### Computed formation energy, volume per atom and density for crystals that contain sulfur

For 18 crystals that contain sulfur I calculated formation energy, volume per atom and density with MACE-MPA-0. The runs were done in MACE, and the results are in the table.

| crystal | formation energy (eV/atom) | volume per atom (Å³) | density (g/cm³) |
|---|---|---|---|
| Zn3HgSeS3 (P3m1) | -0.5966 | 22.7 | 5.24 |
| Cu3SeS2 (P-6m2) | -0.1716 | 18.3 | 5.05 |
| CdPbS2 (R-3m) | -0.5187 | 23.6 | 6.74 |
| CdHgS2 (P3m1) | -0.3911 | 26.7 | 5.86 |
| Zn3Sn2Se4S (Cm) | -0.4133 | 23.6 | 5.50 |
| Ge2BiSb3S8 (C222) | -0.1573 | 24.0 | 4.83 |
| SiGeSn2S8 (Cmm2) | -0.1459 | 21.7 | 3.79 |
| SnS2 (I-42d) | -0.3209 | 29.7 | 3.40 |
| Al4Cd2S7O (R3m) | -1.0699 | 18.5 | 3.68 |
| FeSeS (Pmn2_1) | -0.4000 | 14.8 | 6.24 |
| NaLuSeS (I4_1md) | -1.7079 | 23.0 | 5.59 |
| AlGaS3 (R32) | -0.7376 | 18.2 | 3.52 |
| Hf4CS2N (P-31m) | -1.4830 | 14.7 | 11.35 |
| AlInS3 (R32) | -0.7344 | 20.0 | 3.94 |
| Sn2SeS (C2/m) | -0.4183 | 26.4 | 5.47 |
| BPSO3 (P1) | -1.8247 | 13.3 | 2.53 |
| SrWS4 (I4_1/a) | -0.9843 | 26.4 | 4.20 |
| Sr2IrS2O2 (Imm2) | -1.5267 | 19.0 | 5.79 |

I see no consistent connection between volume per atom and density in these data. For reference: density = mean atomic mass / volume per atom. In u and Å³, the factor 1.6605 converts the result to g/cm³. 3 of the crystals contain aluminium. Their mean density is 3.71 g/cm³, compared with 5.44 g/cm³ for the rest.